### Calculated longitudinal speed of sound, bulk modulus and shear modulus of crystals that contain antimony

Below are calculated values of the longitudinal speed of sound, bulk modulus and shear modulus for 15 crystals that contain antimony. The method is MACE-MPA-0, and the program is MACE 0.3.16.

```
crystal              longitudinal speed of sound (km/s)  bulk modulus (GPa)  shear modulus (GPa)
Ba2SbPO6 (Fm-3m)                                    5.6                 129                 48.4
Al2In4Sb3As3 (C2)                                   3.9                  48                 21.3
Re2SbS2 (P2_1/m)                                    3.8                  82                 45.1
Al8In2Sb2As3P5 (Cm)                                 5.6                  74                 32.3
AlIn3Sb3N (R3m)                                     3.6                  51                 16.1
Cs2AgSbI6 (P4/mmm)                                  2.3                  15                  7.3
In3SbP2 (P3m1)                                      4.0                  53                 20.4
AlGa3SbAs3 (Amm2)                                   4.4                  57                 28.1
Ag8SbAs3 (Amm2)                                     3.3                  73                 11.6
TlSn2SbO6 (Amm2)                                    4.7                 105                 49.6
AlSb (Pa-3)                                         4.2                  49                 22.8
AlIn3Sb2P2 (Cmm2)                                   4.2                  55                 22.4
AlGaIn4Sb6 (Pm)                                     3.6                  44                 19.4
Ni12Sn3Sb (Pmm2)                                    5.0                 165                 54.0
GaIn4Sb5 (Imm2)                                     3.5                  42                 18.9
```

The longitudinal speed of sound averages 4.8 km/s over the 4 crystals that contain phosphorus. Over the rest it averages 3.8 km/s. As a tendency, the shear modulus is higher in crystals whose longitudinal speed of sound is higher. This does not hold for every pair. Compare AlIn3Sb2P2 with Re2SbS2. The longitudinal speed of sound is higher for AlIn3Sb2P2 (4.2 km/s) than for Re2SbS2 (3.8 km/s). Still, the shear modulus of AlIn3Sb2P2 is lower, at 22.4 GPa against 45.1 GPa. The same holds for Al8In2Sb2As3P5 and TlSn2SbO6. The longitudinal speed of sound of Al8In2Sb2As3P5 is 5.6 km/s, and that of TlSn2SbO6 is 4.7 km/s. So Al8In2Sb2As3P5 has the higher longitudinal speed of sound. But the shear modulus of Al8In2Sb2As3P5 is lower, with 32.3 GPa against 49.6 GPa.

A calculated crystal is not necessarily one that can be made. These calculations do not decide this. Some of the crystals here are known only on paper.